### Calculated Young's modulus, bulk modulus and band gap for crystals of space group Imm2

The table below lists Young's modulus, bulk modulus and band gap for 16 crystals of space group Imm2, all calculated with r2SCAN in VASP.

| crystal | Young's modulus (GPa) | bulk modulus (GPa) | band gap (eV) |
|---|---|---|---|
| Al2InAs3 | 99.1 | 69.93 | 1.63 |
| AlB2As3 | 202.8 | 110.85 | 0.82 |
| Ga3AsP2 | 133.2 | 84.18 | 1.73 |
| SiC3 | 631.4 | 288.42 | 0.88 |
| Al2InSb3 | 73.0 | 51.66 | 1.26 |
| Hg3SeS2 | 38.7 | 56.54 | 0.00 |
| TaNbP2 | 297.3 | 204.26 | 0.00 |
| Al3SbAsP | 105.3 | 72.31 | 1.40 |
| Ga2InAs2P | 106.8 | 71.35 | 0.94 |
| Mg3SeS2 | 54.7 | 56.16 | 3.57 |
| TaNbBi2 | 126.7 | 119.73 | 0.00 |
| Cd3SeS2 | 44.8 | 58.82 | 1.30 |
| Si3C | 232.3 | 135.83 | 0.00 |
| Nb2CN | 444.0 | 303.08 | 0.00 |
| Al2InP3 | 115.9 | 83.22 | 1.84 |
| In3Sb2As | 62.1 | 50.22 | 0.00 |

The highest Young's modulus in the table belongs to SiC3 at 631.4 GPa, and the lowest to Hg3SeS2 at 38.7 GPa. There is a tendency for Young's modulus and bulk modulus to rise together: where the Young's modulus is higher, the bulk modulus is usually higher too. Against the tendency, Al2InSb3 and Cd3SeS2 stand the other way round in bulk modulus: Al2InSb3 has the higher Young's modulus (73.0 GPa vs. 44.8 GPa), but a bulk modulus of 51.66 GPa, which is lower than 58.82 GPa. One more exception concerns In3Sb2As and Hg3SeS2. The Young's modulus is 62.1 GPa for In3Sb2As and 38.7 GPa for Hg3SeS2, so the Young's modulus of In3Sb2As is higher. Even so, In3Sb2As ends up with a bulk modulus of 50.22 GPa, which is lower than the 56.54 GPa of Hg3SeS2. With only one element changing down its group, Al2InP3 115.9 GPa, Al2InAs3 99.1 GPa, Al2InSb3 73.0 GPa, the Young's modulus falls each time. For the 3 entries that contain carbon, the mean Young's modulus comes to 435.9 GPa. The remaining crystals average 112.3 GPa.